**Crystals that contain germanium: minimum direct gaps**

Here we consider 16 crystals that contain germanium and report their minimum direct gaps, which were calculated at the WC level with SIESTA 5.4.2. Before these calculations, the crystal structures had been relaxed with PBEsol. Unlike the other columns, the mean atomic mass is fixed by the formula and needs no calculation.

| crystal | minimum direct gap (eV) | mean atomic mass (u) |
|---|---|---|
| SiGeO4 (C222_1) | 4.1 | 27 |
| Sc2SiGeO7 (Cm) | 4.6 | 28 |
| Ge2CO6 (C2) | 3.7 | 28 |
| SiGeN2O (P2_1) | 3.9 | 29 |
| MgGeO3 (C2/m) | 2.4 | 29 |
| Si3Ge3N8 (C2) | 3.0 | 30 |
| SiGe5N8 (R-3m) | 2.1 | 36 |
| ZrGe3O8 (Pmmm) | 0.9 | 36 |
| TiGe2SnO6 (P4mm) | 2.5 | 41 |
| BaGe3SnO9 (P-6c2) | 3.0 | 44 |
| Si5Ge3 (R3m) | 1.0 | 45 |
| Hf2SiGeO8 (Pm) | 2.4 | 49 |
| SiGe (zinc blende) | 1.7 | 50 |
| HfGeO4 (P2/c) | 3.4 | 53 |
| GeSn2Te2Se (P3m1) | 0.2 | 107 |
| Ge2Bi2Te4Se (Cm) | 0.3 | 128 |

In terms of minimum direct gap, the table spans from GeSn2Te2Se, at 0.2 eV, up to Sc2SiGeO7, at 4.6 eV. In most cases, a crystal with a larger minimum direct gap than another has a lower mean atomic mass. Among the departures from this tendency is HfGeO4. Its minimum direct gap of 3.4 eV exceeds the 0.9 eV of ZrGe3O8, whereas its mean atomic mass (53 u) is higher than the 36 u found for ZrGe3O8. Averaged over the 10 crystals that contain oxygen, the minimum direct gap is 3.1 eV, while the remaining crystals average 1.4 eV. It should be kept in mind that such calculations say nothing about whether every one of these crystals can be synthesised. Some are known only on paper.